The table lists the distance to the site's neighbours and change in volume per atom of 10 point defects in crystals that contain tin. All values were calculated with PBE in GPAW.

| crystal | crystal structure | defect | mean distance to neighbours (Å) | change in volume (%) |
|---|---|---|---|---|
| BeSnAs2 | R3m | Sb-doped, cell of 28 atoms | 2.676 | 0.4 |
| MnSn2 | I4/mcm | 12.5% Mo | 2.835 | 1.2 |
| NaSn2As2 | R-3m | Ge-doped, cell of 35 atoms | 2.723 | 0.3 |
| Si4Ge7Sn | Cm | 8.33% P | 2.453 | 0.1 |
| GeSnO4 | Cmmm | Al-doped, cell of 24 atoms | 1.954 | 0.0 |
| SnPbSeS | Pmm2 | Cl-doped, cell of 32 atoms | 3.136 | 0.5 |
| SnSe | rock salt | Ag-doped, cell of 32 atoms | 2.959 | −1.0 |
| Si2Sn | I-4m2 | 12.5% As | 2.525 | 2.1 |
| Sn2TeS3 | Ima2 | Al-doped, cell of 24 atoms | 2.588 | −4.3 |
| Li2CdSnS4 | Pmn2_1 | As-doped, cell of 32 atoms | 2.661 | 1.3 |

Sort the crystals by distance to the site's neighbours. The change in volume per atom then rises and falls without a clear trend.